### Table of substitution energy and gap between filled and empty levels for cadmium-doped crystals that contain selenium

15 cadmium-doped crystals that contain selenium. Columns: substitution energy and gap between filled and empty levels. Values calculated with PBEsol, run in VASP 6.6.1.

| crystal | crystal structure | defect | substitution energy (eV) | gap between filled and empty levels (eV) |
|---|---|---|---|---|
| NaCuSe | P4/nmm | Cd-doped, cell of 24 atoms | 0.94 | 0.000 |
| InCuSe2 | I-42d | Cd-doped, cell of 32 atoms | 0.25 | 0.000 |
| Bi2Sb2Te5Se | – | Cd-doped, sheet, cell of 20 atoms | 0.30 | 0.000 |
| Hg2SeS | P3m1 | Cd-doped, cell of 36 atoms | -0.86 | 0.000 |
| GaInCu2Se4 | I-4 | Cd-doped, cell of 32 atoms | 0.52 | 0.000 |
| Ag3AsSe4 | I-42m | Cd-doped, cell of 32 atoms | -0.78 | 0.000 |
| ZnIn2Se4 | I-4 | Cd-doped, cell of 35 atoms | 1.01 | 0.000 |
| Ga4Se3S | – | Cd-doped, sheet, cell of 32 atoms | 1.36 | 0.125 |
| Zn2TeSe | P3m1 | Cd-doped, cell of 36 atoms | 0.04 | 0.496 |
| MgZn3Se2S2 | P3m1 | Cd-doped, cell of 32 atoms | 0.41 | 1.331 |
| Zn6SeS5 | P3m1 | Cd-doped, cell of 36 atoms | 0.41 | 1.532 |
| MgZnSe2 | P3m1 | Cd-doped, cell of 36 atoms | 0.12 | 1.539 |
| Zn3SeS2 | Imm2 | Cd-doped, cell of 30 atoms | 0.47 | 1.578 |
| ZnH4SeN2 | P2_1 | Cd-doped, cell of 32 atoms | 0.44 | 2.222 |
| Mg2SeS | R3m | Cd-doped, cell of 28 atoms | 1.48 | 2.446 |

The highest substitution energy belongs to Cd-doped Mg2SeS (1.48 eV) and the lowest to Cd-doped Hg2SeS (-0.86 eV). Gap between filled and empty levels and substitution energy show no consistent trend here. Defect energies: neutral defects, atoms exchanged with the pure elements.